The cohesive energies given here for 12 crystals that contain sulfur are results of PBEsol calculations run in VASP. The geometries used here come from an earlier relaxation with HSE06. The mean atomic mass is given by the composition and needs no calculation.

```
crystal     structure  mean atomic mass (u)  cohesive energy (eV/atom)
CdS       zinc blende                  72.2                        2.9
GaCdAsS           R3m                  72.3                        3.2
ZnS          wurtzite                  48.7                        3.3
GaCuS2           R-3m                  49.3                        3.8
PbS         rock salt                 119.6                        3.9
AlAuS2           P3m1                  72.0                        4.2
AlCuS2           R-3m                  38.7                        4.4
CaCu2S2         P-3m1                  46.3                        4.4
AgBS2           I-42d                  45.7                        4.4
LiAgB2S4          I-4                  33.1                        4.5
LiBS2           I-42d                  20.5                        4.6
AgCSN             R3m                  41.5                        4.7
```

- Most crystals with a higher cohesive energy show a lower mean atomic mass.
- PbS and CdS are one exception to this tendency: PbS has the higher cohesive energy (3.9 eV/atom against 2.9 eV/atom), yet its mean atomic mass is higher (119.6 u against 72.2 u).
- The highest cohesive energy in the table belongs to AgCSN, at 4.7 eV/atom, and the lowest to CdS, at 2.9 eV/atom.
- Averaged over the 3 crystals that contain silver, the cohesive energy is 4.5 eV/atom. The remaining crystals average 3.9 eV/atom.